# Worked example: bulk modulus and Young's modulus for crystals that contain caesium

The bulk modulus and Young's modulus of 11 crystals that contain caesium are given below. These values come from calculations with PET-OMAD-S in UPET. Note on the mass column: it comes from the formula alone, not from the calculations.

```json
[
  {"crystal": "Cs4IBr3 (Im-3m)", "bulk modulus (GPa)": 14.33, "mean atomic mass (u)": 112.28, "Young's modulus (GPa)": 21},
  {"crystal": "CsSb2 (cubic Laves)", "bulk modulus (GPa)": 36.53, "mean atomic mass (u)": 125.48, "Young's modulus (GPa)": 51},
  {"crystal": "CsAu (CsCl type)", "bulk modulus (GPa)": 15.27, "mean atomic mass (u)": 164.94, "Young's modulus (GPa)": 21},
  {"crystal": "Cs3Rb3IBr2Cl3 (Cmm2)", "bulk modulus (GPa)": 16.42, "mean atomic mass (u)": 87.35, "Young's modulus (GPa)": 22},
  {"crystal": "CsW2N6 (Fd-3m)", "bulk modulus (GPa)": 86.49, "mean atomic mass (u)": 64.96, "Young's modulus (GPa)": 85},
  {"crystal": "Cs8Mg4SbAs3I4 (P1)", "bulk modulus (GPa)": 11.83, "mean atomic mass (u)": 100.73, "Young's modulus (GPa)": 12},
  {"crystal": "Cs2AlInCl6 (Fm-3m)", "bulk modulus (GPa)": 25.03, "mean atomic mass (u)": 62.03, "Young's modulus (GPa)": 25},
  {"crystal": "Cs2InAuBr6 (P4/mmm)", "bulk modulus (GPa)": 30.10, "mean atomic mass (u)": 105.70, "Young's modulus (GPa)": 33},
  {"crystal": "Cs4I3Br (Im-3m)", "bulk modulus (GPa)": 13.04, "mean atomic mass (u)": 124.03, "Young's modulus (GPa)": 20},
  {"crystal": "CsRb2Cl3 (P-3m1)", "bulk modulus (GPa)": 18.93, "mean atomic mass (u)": 68.37, "Young's modulus (GPa)": 26},
  {"crystal": "CsKBr2 (P4/mmm)", "bulk modulus (GPa)": 12.30, "mean atomic mass (u)": 82.95, "Young's modulus (GPa)": 16}
]
```

The Young's modulus ranges from 12 GPa for Cs8Mg4SbAs3I4 to 85 GPa for CsW2N6. So CsW2N6 has the highest value, and Cs8Mg4SbAs3I4 has the lowest. The bulk modulus and the Young's modulus go roughly hand in hand here. A higher bulk modulus generally comes with a higher Young's modulus.

An example against the trend is Cs2AlInCl6 compared with CsRb2Cl3. With 25.03 GPa against 18.93 GPa, Cs2AlInCl6 has the higher bulk modulus. Its Young's modulus, however, is lower: 25 GPa against 26 GPa. We now average the Young's modulus over two groups. For the 4 crystals that contain iodine, the mean is 19 GPa. For all others it is 37 GPa.